# Table of minimum direct gap, electron affinity, ionisation energy and surface energy for films that contain chlorine

The table below collects the minimum direct gap, electron affinity, ionisation energy and surface energy for 9 films that contain chlorine. Every value comes from a PBEsol calculation carried out in VASP.

```
crystal             crystal structure    film  minimum direct gap (eV)  electron affinity (eV)  ionisation energy (eV)  surface energy (J/m²)
LaCl3(0001)                    P6_3/m   6.5 Å                    3.778                    3.08                    6.79                   0.44
ZnCl2(010)                     Pna2_1   7.8 Å                    3.731                    3.80                    7.53                   0.27
YH2Cl(11-20)                   P6/mmm   7.6 Å                    1.614                    3.50                    5.11                   0.55
PbHCl(11-20)                 P6_3/mmc   5.9 Å                    0.536                    3.64                    4.17                   0.22
Cs2BrClO6(010)                     Cm   6.4 Å                    4.421                    2.02                    6.44                   0.15
Rb2TiCl6(111)                   Fm-3m  22.8 Å                    2.169                    4.47                    6.61                   0.07
NaAgCl2(110)                   P4/mmm   8.3 Å                    2.780                    3.68                    5.04                   0.18
NaLi2Sc3N3Cl3(010)                 Cm   5.0 Å                    2.118                    2.80                    4.91                   1.02
Cd2PCl(11-20)                    P3m1   6.4 Å                    1.165                    4.26                    5.43                   0.27
```

The ionisation energy ranges from 4.17 eV for PbHCl(11-20) up to 7.53 eV for ZnCl2(010). A higher ionisation energy mostly goes together with a larger minimum direct gap in this set, with some exceptions. An example that runs the other way is ZnCl2(010), whose ionisation energy of 7.53 eV is higher than the 6.44 eV of Cs2BrClO6(010), while its minimum direct gap, 3.731 eV, is smaller than the 4.421 eV found for Cs2BrClO6(010).